The following table summarises surface energy and mean nearest-neighbour distance for 18 films with (010) faces that contain sulfur. The values were computed in UPET 0.3.1 at the PET-OMAD-S level.

```
crystal             crystal structure    film  surface energy (J/m²)  mean nearest-neighbour distance (Å)
BaS2(010)                        C2/c   4.7 Å                  0.427                                 2.40
Cd3TeSeS(010)                    Imm2   8.9 Å                  0.298                                 2.57
Na2S(010)                        Pnma  10.8 Å                  0.471                                 2.71
Ga2S3(010)                         Cc   6.3 Å                  0.451                                 2.26
CaCdS2O8(010)                    Amm2   3.5 Å                  0.356                                 1.63
PbSnS2(010)                      Amm2   8.1 Å                  0.346                                 2.62
CuAgS(010)                       Pnma   5.9 Å                  0.338                                 2.24
Na2Zn2S3(010)                  P2_1/c   3.5 Å                  0.356                                 2.33
Cd3SeS2(010)                     Imm2   6.3 Å                  0.442                                 2.49
MgCd2S3(010)                     Imm2  12.2 Å                  0.436                                 2.45
ZrHfS4(010)                    P2_1/m   3.8 Å                  0.472                                 2.40
Ge3Sn3Te3SeS2(010)                 Cm  18.6 Å                  0.357                                 2.67
BaSnS2(010)                    P2_1/c  17.8 Å                  0.208                                 2.69
Ge3TeSeS(010)                      Cm   5.9 Å                  0.487                                 2.50
Ga4CdBi4S(010)                    R3m   8.9 Å                  0.320                                 2.62
ZnCd2Hg2S5(010)                    Cm   6.1 Å                  0.375                                 2.40
ZnCd3Se2S2(010)                    Cm  10.3 Å                  0.337                                 2.43
NbVS4(010)                       Cmmm   4.1 Å                  0.705                                 2.32
```

No clear relation between the mean nearest-neighbour distance and the surface energy is found in this table.